Effective hole mass, band gap, volume per atom and density: values for crystals that contain lithium

This table collects calculated effective hole mass, band gap, volume per atom and density for 17 crystals that contain lithium. All values come from LDA calculations carried out in VASP.

| crystal | hole mass (mₑ) | band gap (eV) | volume per atom (Å³) | density (g/cm³) |
|---|---|---|---|---|
| NaLiTa2O6 (Cmmm) | 1.7 | 2.274 | 11.33 | 7.15 |
| Li2Bi2Se3S (Imm2) | 0.1 | 0.417 | 22.48 | 6.47 |
| NaLiZn3Te4 (F-43m) | 0.2 | 1.168 | 26.64 | 5.10 |
| Li2ZrN2 (P-3m1) | 0.5 | 1.689 | 9.73 | 4.54 |
| LiAlSe2 (R-3m) | 0.5 | 1.418 | 17.90 | 4.45 |
| LiAgCl2 (I4_1/amd) | 0.6 | 1.377 | 17.74 | 4.35 |
| LiBeAs (P4/nmm) | 0.3 | 0.923 | 13.71 | 3.67 |
| LiY3Te2S3 (P-62m) | 0.6 | 1.404 | 36.52 | 3.16 |
| Li2SiO3 (Cmc2_1) | 2.3 | 5.380 | 9.41 | 2.65 |
| Li2GeS3 (Cc) | 0.7 | 2.454 | 19.14 | 2.64 |
| Li4SiO4 (Cmcm) | 2.6 | 5.602 | 8.67 | 2.55 |
| KLi2BN2 (I4/mmm) | 1.2 | 3.469 | 10.98 | 2.31 |
| LiCl (rock salt) | 1.2 | 6.512 | 15.38 | 2.29 |
| Na5LiS6 (Amm2) | 0.9 | 0.546 | 19.91 | 2.18 |
| CaLiH3 (cubic perovskite) | 0.2 | 0.914 | 8.77 | 1.89 |
| Li2O (Pn-3m) | 1.9 | 2.838 | 11.31 | 1.46 |
| Li2P2C (I4/mmm) | 0.3 | 0.805 | 22.73 | 1.28 |

The effective hole mass ranges from 0.1 mₑ for Li2Bi2Se3S to 2.6 mₑ for Li4SiO4. As a rule, though not without exceptions, the crystals whose effective hole mass is larger also have the larger band gap. The tendency does not hold for Na5LiS6 and Li2ZrN2. With an effective hole mass of 0.9 mₑ, Na5LiS6 exceeds Li2ZrN2 (0.5 mₑ), while its band gap of 0.546 eV is smaller than the 1.689 eV of Li2ZrN2. Crystals that contain oxygen, 4 in number, show a mean effective hole mass of 2.1 mₑ, compared with 0.6 mₑ for the rest.